Density and mean nearest-neighbour distance across a set of crystals that contain gallium

These 10 crystals that contain gallium are listed with their density and mean nearest-neighbour distance, which we calculated with PET-OMat-S in UPET. Mean atomic mass is read off the composition, so it is not a result of the runs.

| crystal | structure | density (g/cm³) | mean atomic mass (u) | mean nearest-neighbour distance (Å) |
|---|---|---|---|---|
| Al3Ga5N8 | Cm | 4.964 | 33.9 | 1.93 |
| Al2GaSbN4 | P3m1 | 4.900 | 37.7 | 1.96 |
| GaFeO3 | R3c | 5.567 | 34.7 | 1.96 |
| Ga2AsN | C2/m | 5.422 | 57.1 | 2.00 |
| AlGaAg2S4 | I-4 | 4.184 | 55.1 | 2.36 |
| GaInP2 | Cm | 4.350 | 61.6 | 2.43 |
| GaBSb2 | P-4m2 | 5.642 | 81.0 | 2.44 |
| Ga2In3AsP4 | Imm2 | 4.587 | 68.3 | 2.49 |
| Ga2CdSe4 | I-4 | 4.969 | 81.1 | 2.49 |
| AlGa3Sb2As2 | Pmm2 | 4.871 | 78.7 | 2.58 |

The density spans from AlGaAg2S4, at 4.184 g/cm³, to GaBSb2, at 5.642 g/cm³. Sorting by mean nearest-neighbour distance does not put the density in any recognisable order. Same mean nearest-neighbour distance roughly, 2.43 Å for GaInP2 and 2.44 Å for GaBSb2, but a clear gap in density, 4.350 g/cm³ against 5.642 g/cm³.